### Density and lattice parameter a for a set of crystals with the antifluorite structure that contain tungsten

The density and lattice parameter a listed here for 7 crystals with the antifluorite structure that contain tungsten are calculated values. We obtained them with PBE in VASP. Keep in mind that the mean atomic mass is fixed by the formula alone and is not a calculated result.

\begin{tabular}{lrrr}
\hline
crystal & density (g/cm³) & a (Å) & mean atomic mass (u) \\
\hline
Cu2W & 10.64 & 5.79 & 104 \\
Ru2W & 12.41 & 5.91 & 129 \\
W2Si & 13.06 & 5.86 & 132 \\
W2S & 14.11 & 5.73 & 133 \\
W2Se & 14.06 & 5.95 & 149 \\
W2I & 13.37 & 6.26 & 165 \\
Au2W & 15.75 & 6.25 & 193 \\
\hline
\end{tabular}

Across the table, a larger lattice parameter a tends to go with a higher mean atomic mass. Compare Ru2W with W2S. Although Ru2W has the larger lattice parameter a (5.91 Å, against 5.73 Å), its mean atomic mass of 129 u is lower than the 133 u of W2S.